### Crystals that contain silver: calculated Fermi velocity, density of states near the Fermi level and density

I calculated the Fermi velocity, density of states near the Fermi level and density of 12 crystals that contain silver with RPBE in GPAW and list the results in the table below. Unlike the other columns, the mean atomic mass requires no calculation and is derived from the formula alone.

```
crystal               mean atomic mass (u)  mean Fermi velocity (×10⁵ m/s)  DOS within 0.2 eV of the Fermi level (states/eV per atom)  density (g/cm³)
LiAg2 (P-3m1)                        74.23                           10.86                                                       0.30              6.9
TiAlAgRu (I-4m2)                     70.95                            3.27                                                       0.70              7.5
Cu2AgSn (P-6m2)                      88.42                            8.56                                                       0.45              7.7
Co2AgSn (F-43m)                      86.11                            2.17                                                       1.32              9.1
Ni2AgSn (F-43m)                      85.99                            5.45                                                       0.66              9.2
AgHgO (half-Heusler)                108.15                            6.38                                                       0.26              9.9
AgMo (CsCl type)                    101.91                            3.77                                                       1.44              9.9
AgPd2Sn (F-43m)                     109.86                            8.59                                                       0.43             10.2
InAg2Au (P3m1)                      131.88                           10.79                                                       0.25             10.8
AgAu2Sn (F-43m)                     155.13                            9.49                                                       0.28             12.6
AgW (CsCl type)                     145.86                            3.56                                                       1.31             14.3
AgRe (CsCl type)                    147.04                            4.78                                                       0.99             15.2
```

I find the highest Fermi velocity for LiAg2 and the lowest for Co2AgSn, at 10.86 ×10⁵ m/s and 2.17 ×10⁵ m/s respectively. In general, the density of states near the Fermi level is lower where the Fermi velocity is higher, although the trend is not strict. Compare LiAg2 and AgHgO. The Fermi velocity of LiAg2 is higher (10.86 ×10⁵ m/s against 6.38 ×10⁵ m/s), but its density of states near the Fermi level is higher (0.30 states/eV per atom against 0.26 states/eV per atom), contrary to the tendency.

With RPBE, calculated volumes generally come out slightly above measurement, which makes the densities slightly too low.